For a first look at crystals that contain gallium, the table shows the minimum direct gap and effective hole mass of 18 of them, as calculated with GLLB-SC in GPAW. A different method, PBE, was used earlier to relax the crystal structures.

```
crystal	structure	minimum direct gap (eV)	hole mass (mₑ)
Al2GaAs3	P3m1	1.679	0.197
Ga8As3P5	Pm	1.571	0.208
GaInN2	P3m1	0.854	0.234
Ga8SbP7	Cm	0.684	0.236
Al5GaAs6	Pmm2	2.517	0.250
Ga2Te3	Cc	1.406	0.250
Ga6P5N	C222	1.474	0.256
AlGa4P5	Imm2	2.771	0.265
GaP	wurtzite	2.142	0.283
AlGaInP3	P3m1	1.818	0.291
Ga5InN6	R3	2.235	0.402
Ga2Se3	Cc	2.006	0.405
Ga3AlN4	Pc	3.674	0.473
Ga3AlN4	Pm	3.621	0.473
GaCuPCl	I2_12_12_1	2.234	0.553
ScGaIn2N4	P3m1	1.707	0.620
YScGaN3	P3m1	3.285	0.642
Al2GaInN4	Pm	2.834	0.652
```

As a general tendency, the minimum direct gap is larger where the effective hole mass is larger. ScGaIn2N4 and AlGa4P5 go against this. With 0.620 mₑ, ScGaIn2N4 has the larger effective hole mass (for AlGa4P5 it is 0.265 mₑ), but the minimum direct gap of ScGaIn2N4, 1.707 eV, is smaller than that of AlGa4P5, 2.771 eV. On average, the effective hole mass is 0.218 mₑ for the 3 crystals that contain arsenic and 0.402 mₑ for the remaining ones.